# Table of ionisation energy, minimum direct gap and surface energy for a set of films with (110) faces that contain chlorine

Listed below are the ionisation energy, minimum direct gap and surface energy of 7 films with (110) faces that contain chlorine. All values are calculated, with PBEsol as the method and the unnamed code as the program.

| crystal | crystal structure | film | ionisation energy (eV) | minimum direct gap (eV) | surface energy (J/m²) |
|---|---|---|---|---|---|
| BaSrBiCl(110) | P4/mmm | 13.2 Å | 3.294 | 0.3 | 0.26 |
| CuCl(110) | zinc blende | 5.6 Å | 5.323 | 1.7 | −0.02 |
| CsCl(110) | CsCl type | 14.4 Å | 5.460 | 4.5 | 0.17 |
| AgCl(110) | rock salt | 3.9 Å | 6.053 | 1.7 | 0.31 |
| SrCl2(110) | fluorite | 17.1 Å | 6.152 | 4.7 | 0.31 |
| LiCl(110) | rock salt | 8.9 Å | 6.598 | 5.1 | 0.39 |
| ThCl4(110) | I4_1/amd | 17.9 Å | 8.155 | 3.7 | 0.29 |

The surface energy ranges from −0.02 J/m² for CuCl(110) to 0.39 J/m² for LiCl(110). A higher ionisation energy is, for the most part, accompanied by a higher surface energy. This does not hold for ThCl4(110) and AgCl(110). The ionisation energy is 8.155 eV for ThCl4(110) and 6.053 eV for AgCl(110), while the surface energy is 0.29 J/m² and 0.31 J/m², so the surface energy of ThCl4(110) is lower.